### Calculated density, band gap and volume per atom of crystals that contain sodium

Table contents: density, band gap and volume per atom of 10 crystals that contain sodium, from r2SCAN calculations performed with the unnamed code. The mean atomic masses listed are formula-based values, not calculation results.

\begin{tabular}{lrrrrr}
\hline
crystal & structure & density (g/cm³) & band gap (eV) & volume per atom (Å³) & mean atomic mass (u) \\
\hline
NaH & rock salt & 1.45 & 4.40 & 13.78 & 12 \\
Na3SBr & Pm-3m & 2.12 & 3.11 & 28.39 & 36 \\
NaCl & CsCl type & 2.34 & 4.92 & 20.70 & 29 \\
NaSnCl3 & cubic perovskite & 2.44 & 0.95 & 33.79 & 50 \\
NaCu & CsCl type & 3.76 & 0.00 & 19.09 & 43 \\
Na2GaCd & P6\_3/mmc & 3.81 & 0.00 & 24.82 & 57 \\
Rb2NaCrF6 & Fm-3m & 4.04 & 3.59 & 14.79 & 36 \\
NaFe2P2 & P-3m1 & 4.17 & 0.00 & 15.65 & 39 \\
NaBi & P4/mmm & 6.83 & 0.00 & 28.22 & 116 \\
NaRu3 & Cu3Au type & 9.43 & 0.00 & 14.35 & 82 \\
\hline
\end{tabular}

Crystals with a higher mean atomic mass tend to have a smaller band gap. NaSnCl3 deviates from this trend: its mean atomic mass (50 u) exceeds that of NaFe2P2 (39 u), yet its band gap (0.95 eV) is larger than that of NaFe2P2 (0.00 eV).